Computed densities of states near the Fermi level for crystals that contain niobium

Below are 11 crystals that contain niobium. The columns give their densities of states near the Fermi level. These values come from PBE calculations in FLEUR. The geometry of each crystal was first relaxed with PBEsol. The column for mean atomic mass needs no calculation. It follows directly from the formula.

| crystal | structure | mean atomic mass (u) | DOS within 0.2 eV of the Fermi level (states/eV per atom) |
|---|---|---|---|
| Ba2NbVO6 | P4/mmm | 51.45 | 0.291 |
| Nb3Au | Pm-3n | 118.92 | 1.426 |
| Ti2NbCN2 | I4/mmm | 38.11 | 0.347 |
| NbMo2 | P-3m1 | 94.94 | 0.539 |
| LuNbS4 | I-4m2 | 66.02 | 0.135 |
| Ta2Nb3C5 | P-6m2 | 70.07 | 0.793 |
| NbW3 | Cu3Au type | 161.11 | 1.424 |
| Nb2WMo2 | R-3m | 112.31 | 0.529 |
| Nb2W2CN | P4mm | 96.58 | 0.354 |
| HfNb2N3 | Immm | 67.72 | 0.312 |
| HfTiNbN3 | I4mm | 60.21 | 0.383 |

The highest density of states near the Fermi level belongs to Nb3Au, with 1.426 states/eV per atom. The lowest belongs to LuNbS4, with 0.135 states/eV per atom. Crystals with a higher density of states near the Fermi level mostly have a higher mean atomic mass as well. This is a tendency, not a strict rule. Compare Ti2NbCN2 with LuNbS4. The density of states near the Fermi level is higher for Ti2NbCN2, at 0.347 states/eV per atom against 0.135 states/eV per atom. The mean atomic mass of Ti2NbCN2, 38.11 u, is nevertheless lower than that of LuNbS4, 66.02 u. Ta2Nb3C5 and Nb2WMo2 are also an exception. Ta2Nb3C5 has the higher density of states near the Fermi level, with 0.793 states/eV per atom against 0.529 states/eV per atom. Yet its mean atomic mass is lower, with 70.07 u against 112.31 u. Among the crystals here, 4 contain nitrogen. For these, the density of states near the Fermi level averages 0.349 states/eV per atom. For all others it averages 0.734 states/eV per atom.